Below, the table shows the volume per atom and Debye temperature of 13 crystals of space group Im-3m, as we calculate them with EAM in LAMMPS 22 Jul 2025.

```
crystal    volume per atom (Å³)  elastic Debye temperature (K)
Ta7Ag                     18.12                          255.0
Al12AgAu3                 16.80                          257.6
Al12Ag3Au                 16.74                          293.6
Ta3Mo5                    16.39                          360.2
TaW7                      16.05                          362.7
AgMo7                     15.94                          430.8
CoW7                      15.56                          370.2
Al12Cu3Pt                 15.48                          396.6
Al12CuPt3                 15.30                          363.0
FeMo7                     15.20                          458.3
Fe7W                      12.09                          445.3
Fe7Pt                     11.53                          425.3
Fe4Co3Ni                  11.41                          402.7
```

Crystals with a larger volume per atom tend to have a lower Debye temperature. Compared with Al12CuPt3, AgMo7 goes against the trend. It has a larger volume per atom, 15.94 Å³ instead of 15.30 Å³, and still its Debye temperature of 430.8 K is higher than the 363.0 K of Al12CuPt3.

Likewise, FeMo7 does not follow the tendency when we compare it with Fe4Co3Ni. Its volume per atom is larger, 15.20 Å³ against 11.41 Å³, but its Debye temperature is higher, 458.3 K against 402.7 K. Averaged over the 4 crystals that contain iron, the volume per atom is 12.56 Å³. For the remaining crystals, the mean is 16.26 Å³. Ta7Ag has the largest volume per atom in the table (18.12 Å³), and Fe4Co3Ni has the smallest volume per atom (11.41 Å³).